Debye temperature, elastic constant C11 and elastic constant C33 of crystals of space group P6_3/mmc: calculated values

The table lists the Debye temperature, elastic constant C11 and elastic constant C33 of 7 crystals of space group P6_3/mmc. I calculated all values with EAM in LAMMPS.

| crystal | elastic Debye temperature (K) | C11 (GPa) | C33 (GPa) |
|---|---|---|---|
| Pd | 278.40 | 274 | 288 |
| CoCu3 | 360.68 | 220 | 255 |
| Ni2Mo | 363.50 | 251 | 252 |
| Ag3Pt | 235.28 | 204 | 233 |
| Au | 158.51 | 210 | 224 |
| TiAg3 | 246.67 | 156 | 193 |
| Mg | 379.05 | 66 | 77 |

The Debye temperature is highest for Mg (379.05 K) and lowest for Au (158.51 K). Across the table, the Debye temperature and the elastic constant C33 vary without a clear pattern between them.